This brief covers 6 fluorine-doped crystals that contain oxygen. For each, it gives substitution energy and maximum gap near the Fermi level. The values come from PBEsol calculations run in Quantum ESPRESSO.

| crystal | crystal structure | defect | substitution energy (eV) | max. gap near the Fermi level (eV) |
|---|---|---|---|---|
| TiO2 | P4_2/mnm | F-doped, cell of 24 atoms | -0.5 | 2.1 |
| SiSn3O8 | Cmmm | F-doped, cell of 24 atoms | 0.3 | 0.8 |
| MgZnO2 | Pmmn | F-doped, −2% biaxial strain in the (010) plane, cell of 32 atoms | 1.4 | 2.3 |
| Ge2N2O | Cmc2_1 | F-doped, cell of 30 atoms | 1.5 | 2.2 |
| SrHfO3 | I4/mcm | F-doped, cell of 30 atoms | 1.8 | 4.3 |
| SiO2 | rutile | F-doped, cell of 24 atoms | 4.5 | 4.3 |

Sorting by maximum gap near the Fermi level roughly sorts by substitution energy too. The crystals with a larger maximum gap near the Fermi level mostly show a higher substitution energy. F-doped TiO2 goes against this trend. Its maximum gap near the Fermi level is larger than that of F-doped SiSn3O8, 2.1 eV against 0.8 eV. Yet its substitution energy is lower, -0.5 eV against 0.3 eV.

The defects carry no charge. The energies assume atoms are exchanged with the pure elements.